# Calculated mean nearest-neighbour distance and bulk modulus across crystals that contain magnesium

Here we have 11 crystals that contain magnesium. Their mean nearest-neighbour distance and bulk modulus were computed with MACE-MPA-0, using MACE.

```
crystal         structure  mean nearest-neighbour distance (Å)  bulk modulus (GPa)
Ca2Mg4Bi3As            Cm                               2.8955                  38
BaMg2Bi2            P-3m1                               3.0822                  34
MgZnCd2Se4            I-4                               2.5616                  44
Mg2SeS              P-4m2                               2.5286                  52
MgCdCu4Si2Se8          Pm                               2.3896                  57
Mg2Zn3CdSe6          P3m1                               2.5338                  49
Mg3ZnO4              P3m1                               1.9893                 122
MgTiN2              I-42d                               1.9809                 145
MgSiAsP        I2_12_12_1                               2.3707                  76
Mg2PBr               R-3m                               2.6960                  49
Mg6Zn2BN           P4/mmm                               2.3274                  55
```

If you compare crystals two at a time, the one with the larger mean nearest-neighbour distance mostly has the lower bulk modulus. The tendency does not hold for MgCdCu4Si2Se8 and Mg6Zn2BN. The mean nearest-neighbour distance is 2.3896 Å for MgCdCu4Si2Se8 and 2.3274 Å for Mg6Zn2BN, while the bulk modulus is 57 GPa and 55 GPa respectively, so the bulk modulus of MgCdCu4Si2Se8 is higher. Looking at the bulk modulus, MgTiN2 sits at the top with 145 GPa, while BaMg2Bi2 is at the bottom with 34 GPa.